Worked example: net spin moment per atom and work function of films with (10-10) faces

All the values in the table below come from calculations, not measurements: PBEsol in CP2K was used to work out the net spin moment per atom and work function of 6 films with (10-10) faces. Note for beginners: the structures were not relaxed with the same method. That step was done beforehand with PBE.

```
crystal          crystal structure                     film  net moment per atom (μB)  work function (eV)
Fe2Ni(10-10)                 P-3m1                    3.5 Å                      2.27               3.880
CrTe(10-10)              NiAs type                    7.1 Å                      1.99               4.507
CrSb(10-10)                      –  10 Å, Sb at the surface                      1.51               4.848
Cr3Sb2As(10-10)                  –  10 Å, As at the surface                      1.51               4.753
Cr3Sb2P(10-10)                   –   10 Å, P at the surface                      1.50               4.533
Cr3GeSb2(10-10)                  –  10 Å, Ge at the surface                      1.44               4.441
```

In this table, the net spin moment per atom and the work function show no clear relation to each other. The largest work function in this table is that of CrSb(10-10), 4.848 eV, while the smallest is that of Fe2Ni(10-10), 3.880 eV.